### A table of effective electron mass and band gap for crystals of space group R3m that contain oxygen

I ran WC calculations in SIESTA 5.4.2 for 10 crystals of space group R3m that contain oxygen, and the table below gives the effective electron mass and band gap that came out of them. I included the mean atomic mass, though it comes from the formula alone and not from the calculations.

```
crystal    mean atomic mass (u)  electron mass (mₑ)  band gap (eV)
ScZnAlO4                     29               0.400            3.3
RbClO3                       34               1.156            4.6
KNbO3                        36               0.556            1.8
CsClO3                       43               1.404            4.7
Zn3GaInO6                    43               0.179            1.1
SrZrO3                       45               0.600            3.3
WSiSn2O8                     48               0.559            1.5
SrHfO2F2                     56               1.753            4.6
ZnGaTlO4                     58               0.122            0.4
TiSnPb2O6                    68               0.348            2.5
```

The effective electron mass and the band gap broadly go together here, so that a larger effective electron mass usually comes with a larger band gap. An example that does not follow the pattern is WSiSn2O8, whose effective electron mass of 0.559 mₑ exceeds the 0.400 mₑ of ScZnAlO4, while the band gap of WSiSn2O8 (1.5 eV) is smaller than that of ScZnAlO4 (3.3 eV). Calculations of this kind don't show whether all of these crystals can actually be made, and some of them exist only on paper.